This table gives bulk modulus, density and estimated Vickers hardness for 10 crystals that contain silicon, all values calculated with SevenNet-l3i5 in SevenNet 0.13.0.

```
crystal,structure,bulk modulus (GPa),density (g/cm³),estimated Vickers hardness (GPa)
Si2GeSn5,Cm,48.36,5.0,3
SiGe9,Imm2,65.45,4.8,4
SiGe5,P2/m,69.19,4.7,5
Si2Ge3C,I-4m2,90.52,4.3,5
Si6SnC,P-42m,91.87,3.3,5
Si16Ge3C,P1,85.35,2.8,7
Si16GeC3,P1,99.91,2.7,7
Si3Ge,P-4m2,85.58,3.1,7
Si3GeC2,Cm,112.70,3.7,8
Si3Ge3N8,R3,211.75,4.6,18
```

The highest estimated Vickers hardness, 18 GPa, belongs to Si3Ge3N8, the lowest, 3 GPa, to Si2GeSn5. A higher estimated Vickers hardness tends to go with a higher bulk modulus. The tendency does not hold for Si16Ge3C and Si6SnC: the estimated Vickers hardness of Si16Ge3C is higher (7 GPa against 5 GPa), while its bulk modulus is lower (85.35 GPa against 91.87 GPa).